**Crystals of space group P4/mmm that contain oxygen, with band gaps**

We calculated the band gaps of 15 crystals of space group P4/mmm that contain oxygen with SCAN, using GPAW. The table collects the results. Before these calculations, the structures had been relaxed with PBEsol. The column with the mean atomic mass needs no calculation. The formula fixes it.

| crystal | band gap (eV) | mean atomic mass (u) |
|---|---|---|
| Na2CaOF2 | 2.45 | 23.34 |
| Sr2ZrTiO6 | 2.31 | 41.03 |
| BaSrTi2O6 | 2.26 | 41.67 |
| Sr2TiSnO6 | 2.41 | 43.78 |
| ZrAl2PbO6 | 2.23 | 44.84 |
| Sr2HfTiO6 | 2.30 | 49.76 |
| Sr2TiPbO6 | 0.66 | 52.63 |
| Ba2TiSnO6 | 2.29 | 53.72 |
| Ba2HfTiO6 | 2.80 | 59.70 |
| ZrTiPb2O6 | 2.07 | 64.95 |
| TiSnPb2O6 | 2.25 | 67.70 |
| Ba2HfPbO6 | 1.92 | 75.63 |
| Rb2NaAuO | 0.80 | 81.38 |
| Rb4KNaAu2O2 | 0.53 | 82.99 |
| Rb2KAuO | 0.32 | 84.60 |

The band gap ranges from 0.32 eV for Rb2KAuO up to 2.80 eV for Ba2HfTiO6. Crystals with a higher mean atomic mass mostly have a smaller band gap.

Compare Ba2HfTiO6 and BaSrTi2O6. The mean atomic mass of Ba2HfTiO6 is higher, 59.70 u against 41.67 u, but its band gap is larger: 2.80 eV against 2.26 eV. Of the crystals here, 3 contain rubidium. The band gap averages 0.55 eV among them and 2.16 eV among the rest.